# Outward shift of the neighbours and maximum shift of a host atom of point defects in crystals that contain indium

For 6 point defects in crystals that contain indium we calculated the outward shift of the neighbours and maximum shift of a host atom with PBE, using VASP 6.6.1. The results are collected in the table below.

\begin{tabular}{lrrrr}
\hline
crystal & crystal structure & defect & mean outward shift of neighbours (Å) & max. shift of a host atom (Å) \\
\hline
MnInNi2 & Heusler & Mn-on-Ni antisite, cell of 32 atoms & 0.05 & 0.1 \\
GaInAsP & P3m1 & As-on-In antisite, cell of 36 atoms & -0.02 & 0.1 \\
In5SbAs4 & I-4 & Sb-on-As antisite, cell of 30 atoms & 0.13 & 0.1 \\
GaInSb2 & R3m & Sb-on-In antisite, cell of 28 atoms & 0.09 & 0.1 \\
Ga2InAs3 & P3m1 & In-on-Ga antisite (site 2 of 2), cell of 24 atoms & 0.12 & 0.2 \\
AlGaIn2P4 & R3m & P-on-Ga antisite, cell of 32 atoms & -0.02 & 0.2 \\
\hline
\end{tabular}

The data show no consistent trend linking the outward shift of the neighbours to the maximum shift of a host atom.